Computed density, mean nearest-neighbour distance and formation energy of crystals that contain tungsten

Listed here are 13 crystals that contain tungsten with their density, mean nearest-neighbour distance and formation energy. These are calculated values, obtained with r2SCAN in the unnamed plane-wave code, not measurements. The mean atomic mass listed here follows from the formula alone and is not an output of the calculations.

```
crystal    structure  mean atomic mass (u)  density (g/cm³)  mean nearest-neighbour distance (Å)  formation energy (eV/atom)
NiPt3W            Cm                 165.6             19.1                                 2.66                       -0.25
TaW7           Im-3m                 183.5             18.9                                 2.76                       -0.05
PtIrWMo         Pmmm                 166.8             18.5                                 2.73                       -0.28
CoW7            C2/m                 168.2             18.1                                 2.70                        0.11
Ta2RuW        P4/mmm                 161.7             16.5                                 2.76                       -0.32
RuW             Pmma                 142.5             16.1                                 2.68                        0.10
Ta4WMo5       P4/mmm                 138.7             14.0                                 2.77                       -0.18
W3Mo2N5        P-6m2                  81.3             13.3                                 2.17                       -0.27
TaWMo2CN3       P3m1                  76.3             12.3                                 2.16                       -0.52
TiWN          I4_1md                  81.9             11.4                                 2.09                       -0.84
Nb4W2C3         C2/m                  86.1             10.6                                 2.16                       -0.44
VW2Si4Ge2         Cm                  75.1              9.1                                 2.57                       -0.19
V6WN7            R-3                  42.0              7.9                                 2.01                       -1.01
```

The density and the mean atomic mass tend to go together here. Where the density is higher, the mean atomic mass is mostly higher as well. One exception is NiPt3W. Its density is higher than that of CoW7 (19.1 g/cm³ against 18.1 g/cm³), yet its mean atomic mass is lower (165.6 u against 168.2 u). The lower density of CoW7 compared with NiPt3W, despite its heavier atoms, comes from the space each atom occupies: 15.4 Å³ for CoW7, against 14.4 Å³ for NiPt3W. Of the crystals listed, NiPt3W has the highest density, at 19.1 g/cm³, and V6WN7 has the lowest density, at 7.9 g/cm³.